Here we look at 18 arsenic-doped crystals that contain sulfur. For each one, the table gives the substitution energy and change in volume per atom, calculated with PBEsol using VASP 6.6.1.

| crystal | crystal structure | defect | substitution energy (eV) | change in volume (%) |
|---|---|---|---|---|
| Hf2SN2 | P6_3/mmc | As-doped, cell of 30 atoms | 2.83 | 1.05 |
| Zn6SeS5 | P3m1 | As-doped, cell of 36 atoms | 2.57 | 0.90 |
| ZnCd4Se2S3 | R3m | As-doped, cell of 30 atoms | 2.29 | 0.63 |
| Cd3SeS2 | P3m1 | As-doped, cell of 24 atoms | 2.21 | 0.90 |
| Cd4SeS3 | P3m1 | As-doped, cell of 32 atoms | 2.20 | 0.62 |
| Sn2SeS3 | Imm2 | As-doped, cell of 24 atoms | 1.73 | 0.06 |
| TaAgS3 | Cmcm | As-doped, cell of 30 atoms | 1.65 | 0.54 |
| ZnCd2HgSe3S | Pm | As-doped, cell of 32 atoms | 1.56 | −0.34 |
| Pb4Se3S | R-3m | As-doped, cell of 32 atoms | 1.52 | −0.97 |
| Ga2TeSO | Imm2 | As-doped, cell of 30 atoms | 1.31 | −1.02 |
| HgS | P6_3mc | As-doped, +0.75% biaxial strain in the (0001) plane, cell of 32 atoms | 1.24 | 0.61 |
| PbSnS2 | Pmmm | As-doped, cell of 24 atoms | 1.15 | −0.28 |
| Hg4Se3S | P3m1 | As-doped, cell of 32 atoms | 1.07 | 0.33 |
| ZnHgTeS | Pmm2 | As-doped, cell of 32 atoms | 0.79 | −1.74 |
| Hg4Te3S | P-43m | As-doped, cell of 32 atoms | 0.78 | −1.65 |
| Zn3CdTeS3 | P3m1 | As-doped, cell of 32 atoms | 0.62 | −2.01 |
| Cu3SbS4 | I-42m | As-doped, cell of 32 atoms | 0.21 | −1.34 |
| Te2S | C2 | As-doped, cell of 24 atoms | 0.20 | −2.71 |

The change in volume per atom spans a range from −2.71 % for As-doped Te2S up to 1.05 % for As-doped Hf2SN2. These are the smallest and largest values in the table. In this table, a larger change in volume per atom mostly comes with a higher substitution energy. We should read this as a tendency, since not every pair of crystals follows it. We can see an exception when we compare As-doped Hg4Se3S with As-doped Pb4Se3S. As-doped Hg4Se3S has the larger change in volume per atom (0.33 % against −0.97 %), and yet its substitution energy of 1.07 eV is lower than the 1.52 eV of As-doped Pb4Se3S.